# Maximum atomic spin moment and density of states near the Fermi level of point defects in crystals that contain nickel

Here are 10 point defects in crystals that contain nickel. For each I give the maximum atomic spin moment and density of states near the Fermi level as I calculated them at the MS2 level with VASP. Before these calculations I had relaxed the crystal structures with PBEsol.

```
crystal     crystal structure                                                                defect  max. spin moment of an atom (μB)  DOS within 0.4 eV of the Fermi level (states/eV per atom)
AlCoNiRu                F-43m                                          Al vacancy, cell of 31 atoms                               1.6                                                      0.799
TaAlNiAg                F-43m                                            Mn-doped, cell of 32 atoms                               1.2                                                      0.453
AlNi                     R-3m                                                                25% Co                               1.0                                                      0.530
LaNi2As2               P4/nmm                                            Co-doped, cell of 30 atoms                               1.4                                                      0.437
CoNiB                    Fmmm  B vacancy, −2.4% biaxial strain in the (100) plane, cell of 23 atoms                               1.4                                                      0.619
CoNiSi2                  Pmm2                                          Ni vacancy, cell of 31 atoms                               0.5                                                      0.275
ScZrNi3Ru3              P-4m2                                                              16.7% Fe                               1.9                                                      0.860
LaFeNi4                 P-6m2                                                              12.5% Co                               2.8                                                      0.819
FeNi6Sb                P4/mmm                  Ni vacancy (next to 4 Fe and 8 Ni), cell of 31 atoms                               3.1                                                      0.639
ScNi5                  P6/mmm                                                                10% Mn                               3.3                                                      0.835
```

ScNi5 with 10% Mn comes out on top in maximum atomic spin moment at 3.3 μB, while the Ni vacancy in CoNiSi2 sits at the bottom with 0.5 μB. As far as I can see, maximum atomic spin moment and density of states near the Fermi level tend to rise together here. Compare Co-doped LaNi2As2 with AlNi with 25% Co. The maximum atomic spin moment of Co-doped LaNi2As2 is 1.4 μB, that of AlNi with 25% Co 1.0 μB, but the density of states near the Fermi level of Co-doped LaNi2As2, 0.437 states/eV per atom, is lower than that of AlNi with 25% Co, 0.530 states/eV per atom. The same happens with the Ni vacancy in FeNi6Sb and ScZrNi3Ru3 with 16.7% Fe. The maximum atomic spin moment is 3.1 μB for the Ni vacancy in FeNi6Sb and 1.9 μB for ScZrNi3Ru3 with 16.7% Fe, so the maximum atomic spin moment of the Ni vacancy in FeNi6Sb is larger, and still the density of states near the Fermi level of the Ni vacancy in FeNi6Sb (0.639 states/eV per atom) is lower than that of ScZrNi3Ru3 with 16.7% Fe (0.860 states/eV per atom). For the 3 crystals that contain cobalt I get a mean maximum atomic spin moment of 1.2 μB, against 2.1 μB for all the others.